# Crystals of space group Imm2, calculated Debye temperature, bulk modulus and formation energy

This page collects calculated Debye temperature, bulk modulus and formation energy for 15 crystals of space group Imm2. The calculations were carried out in UPET at the PET-OMAD-S level.

```
crystal     elastic Debye temperature (K)  bulk modulus (GPa)  formation energy (eV/atom)
Hg5TeSe4                            138.4               46.44                      -0.183
In5SbAs4                            220.0               49.77                      -0.165
In2AsP                              261.8               69.10                      -0.030
AlIn6BP6N2                          346.8               84.72                      -0.114
Si9Ge                               522.1               85.54                       0.002
Al2GaAs2N                           421.1               86.45                      -0.459
GaIn4N5                             393.6              137.30                      -0.103
TaNbBiAs                            286.2              142.82                      -0.122
TiWAsP                              447.7              178.71                      -0.716
W4Si3Ge5                            488.8              196.47                      -0.168
Sc3GaInN5                           643.5              197.77                      -1.217
Ti2VMoN2                            550.2              198.12                      -1.111
W5Si9Ge                             555.6              211.73                      -0.397
Ti2WCN2                             653.7              281.54                      -1.168
TaVN2                               684.7              311.22                      -1.348
```

For Si9Ge, a formation energy of 0.002 eV/atom is calculated, which is the highest in the table. The lowest formation energy is that of TaVN2, -1.348 eV/atom. In general, the formation energy is lower where the bulk modulus is higher. This does not hold for every pair. GaIn4N5 has a higher bulk modulus than Hg5TeSe4 (137.30 GPa against 46.44 GPa), but a higher formation energy (-0.103 eV/atom against -0.183 eV/atom). The tendency is also broken by Si9Ge and In5SbAs4. With 85.54 GPa, the bulk modulus of Si9Ge is higher than the 49.77 GPa of In5SbAs4, whereas its formation energy of 0.002 eV/atom is higher than the -0.165 eV/atom of In5SbAs4. The mean formation energy is -0.998 eV/atom for the 3 crystals that contain titanium and -0.359 eV/atom for all others.